Calculated maximum atomic spin moment and gap between filled and empty levels for point defects in crystals that contain oxygen

Each row of the table is one of 13 point defects in crystals that contain oxygen. The columns hold maximum atomic spin moment and gap between filled and empty levels, and these were computed in VASP with AM05. The crystal structures were relaxed beforehand with r2SCAN, a different method from the one used for these values.

```
crystal    crystal structure                               defect  max. spin moment of an atom (μB)  gap between filled and empty levels (eV)
WO3                     Cmcm     H interstitial, cell of 33 atoms                              0.37                                      0.75
InBiO3                   R3c           Ge-doped, cell of 40 atoms                              0.33                                      0.61
Ga2O3                   R-3c                              4.17% N                              0.50                                      0.46
CdSiSnO5                C2/c           In-doped, cell of 32 atoms                              0.21                                      0.20
Al2GaInO6                 R3           Mo-doped, cell of 40 atoms                              2.40                                      0.15
KNbO3                   Amm2            N-doped, cell of 40 atoms                              0.47                                      0.11
KLi4NbO5                 P-1  Li-on-Nb antisite, cell of 44 atoms                              0.70                                      0.09
LiNbO3                   R3c                             7.14% Te                              0.19                                      0.09
In2Ge2O7               Fd-3m            B-doped, cell of 44 atoms                              0.31                                      0.00
Mg2Zn5O7                 R3m           Cu-doped, cell of 42 atoms                              0.55                                      0.00
PbTiO3                  P4mm           Ir-doped, cell of 40 atoms                              0.69                                      0.00
Sr2SnO4                 Cmce           In-doped, cell of 28 atoms                              0.15                                      0.00
TiNiO3                   R-3           Al-doped, cell of 40 atoms                              1.42                                      0.00
```

Put the gap between filled and empty levels column next to the maximum atomic spin moment column and no pattern appears. In this set there is no clear link between them.